Calculations with GPAW at the PBE level furnish the volume per atom and longitudinal speed of sound of the 19 crystals of three elements collected in the following table. The column giving the mean atomic mass is derived from the formula, not from the calculations.

```
crystal                    volume per atom (Å³)  longitudinal speed of sound (km/s)  mean atomic mass (u)
Si2Ge3Sn (I-4m2)                          24.43                                5.26                    65
Al3AsP2 (Imm2)                            21.77                                7.02                    36
YInAg (I4mm)                              23.52                                3.63                   104
SnPbTe2 (R-3m)                            33.93                                3.22                   145
ZnCd2Te3 (I-4m2)                          33.60                                3.28                   112
AlInP2 (P-4m2)                            23.40                                5.82                    51
IrMoSi (half-Heusler)                     16.71                                5.40                   105
In2AsP (P-4m2)                            27.87                                4.27                    84
LiScSn (half-Heusler)                     21.11                                4.62                    57
Ga2InSb3 (I-4m2)                          31.93                                3.75                   103
SiPbO3 (cubic perovskite)                 10.56                                6.31                    57
TiTaGe2 (Amm2)                            16.70                                4.66                    94
Mg2PbO4 (spinel)                          12.31                                5.64                    46
Sc3InC (Pm-3m)                            18.80                                6.75                    52
TaVAl6 (Cmmm)                             15.46                                7.01                    49
Ga3SbP2 (I-4m2)                           23.92                                5.11                    65
Cd3PbSe4 (Pm-3m)                          25.08                                3.57                   108
BaSrCl4 (P4/mmm)                          31.25                                3.85                    61
Al2InAs3 (P3m1)                           25.40                                4.98                    66
```

The extremes of longitudinal speed of sound are found in Al3AsP2 (7.02 km/s) and SnPbTe2 (3.22 km/s). Taken as a whole, the table shows the longitudinal speed of sound decreasing as the mean atomic mass increases, albeit not in every case. Compare IrMoSi with BaSrCl4: the mean atomic mass is higher for IrMoSi (105 u, against 61 u), whereas the longitudinal speed of sound is higher (5.40 km/s, against 3.85 km/s).